Here we give the minimum direct gap and effective hole mass of 9 crystals of space group Cm. The values come from PBEsol calculations in VASP.

```
crystal,minimum direct gap (eV),hole mass (mₑ)
ZnCd6S7,1.1,0.29
Al4BiSb3,0.7,0.15
ZnCd3Te4,0.7,0.18
HfTiW2N4O4,1.3,1.78
Ga5BP6,1.5,0.24
ZrSnPb2O6,2.5,0.66
GaBiO3,2.8,0.85
YAl4Ga3N8,2.6,3.16
Mg2Zn5CdO8,0.8,0.69
```

As a rule, the minimum direct gap is larger where the effective hole mass is larger. The rule does not always hold. Among the departures from this tendency is Mg2Zn5CdO8. Its effective hole mass of 0.69 mₑ exceeds the 0.24 mₑ of Ga5BP6, whereas its minimum direct gap (0.8 eV) is smaller than the 1.5 eV found for Ga5BP6. The same happens with HfTiW2N4O4 and ZrSnPb2O6. Here HfTiW2N4O4 has the larger effective hole mass (1.78 mₑ, while ZrSnPb2O6 has 0.66 mₑ). Still, HfTiW2N4O4 has the smaller minimum direct gap: 1.3 eV against 2.5 eV. Split the table in two. The 3 crystals that contain gallium have a mean minimum direct gap of 2.3 eV. The remaining ones average 1.2 eV.